Surface energy, ionisation energy, electron affinity and minimum direct gap results for films that contain selenium

For 18 films that contain selenium, the surface energy, ionisation energy, electron affinity and minimum direct gap were calculated at the PBE level in VASP 6.6.1. The results are tabulated below.

| crystal | crystal structure | film | surface energy (J/m²) | ionisation energy (eV) | electron affinity (eV) | minimum direct gap (eV) |
|---|---|---|---|---|---|---|
| MgZn3SeS3(11-20) | R3m | 3.9 Å | 0.3 | 6.225 | 3.24 | 2.983 |
| Zn5TeSe2S2(11-20) | R3m | 4.0 Å | 0.2 | 5.855 | 3.19 | 2.662 |
| LiInSe2(010) | Pna2_1 | 12.8 Å | 0.3 | 6.033 | 4.24 | 1.795 |
| ZnSe(110) | zinc blende | 10.1 Å | 0.3 | 5.691 | 3.97 | 1.722 |
| Zn2CdSe3(010) | Imm2 | 6.2 Å | 0.3 | 5.749 | 4.06 | 1.687 |
| ZnHgSe2(11-20) | R3m | 4.2 Å | 0.1 | 5.665 | 4.04 | 1.624 |
| MgZn4Te4Se(100) | Imm2 | 6.5 Å | 0.3 | 5.261 | 3.86 | 1.400 |
| SnPb4SeS4(100) | I4mm | 8.5 Å | 0.2 | 4.608 | 3.38 | 1.266 |
| La2Se2S(11-20) | P-6m2 | 9.3 Å | 0.5 | 3.930 | 2.67 | 1.263 |
| SnPbSeS(11-20) | R3m | 8.5 Å | 0.2 | 4.509 | 3.45 | 1.190 |
| HgCdSe2(11-20) | P3m1 | 8.8 Å | 0.2 | 5.658 | 4.60 | 1.061 |
| Zn2Hg3Te4Se(010) | Cm | 6.7 Å | 0.2 | 5.134 | 4.14 | 0.995 |
| CuSbSe2(010) | Pnma | 4.0 Å | 0.1 | 4.802 | 4.44 | 0.919 |
| GaCuSe2(110) | I-42d | 12.0 Å | 0.3 | 5.119 | 4.33 | 0.784 |
| Pb5Se2S3(100) | Imm2 | 6.4 Å | 0.4 | 4.576 | 3.86 | 0.771 |
| GeSn4Te4Se(11-20) | R3m | 8.8 Å | 0.2 | 4.613 | 3.99 | 0.747 |
| SnPb4Te4Se(11-20) | R3m | 6.9 Å | 0.3 | 4.539 | 3.99 | 0.573 |
| Sn2Pb3Se3S2(11-20) | R-3m | 6.4 Å | 0.4 | 4.243 | 3.96 | 0.294 |

As a rule, where the minimum direct gap was larger, the ionisation energy was higher too. La2Se2S(11-20) and GeSn4Te4Se(11-20) went against this trend. La2Se2S(11-20) had the larger minimum direct gap of the two (1.263 eV against 0.747 eV), yet its ionisation energy was lower: 3.930 eV against 4.613 eV.

The highest ionisation energy in the table belonged to MgZn3SeS3(11-20), at 6.225 eV, and the lowest to La2Se2S(11-20), at 3.930 eV. Averaged over the 7 crystals that contain zinc, the ionisation energy was 5.654 eV. For the rest it was 4.785 eV.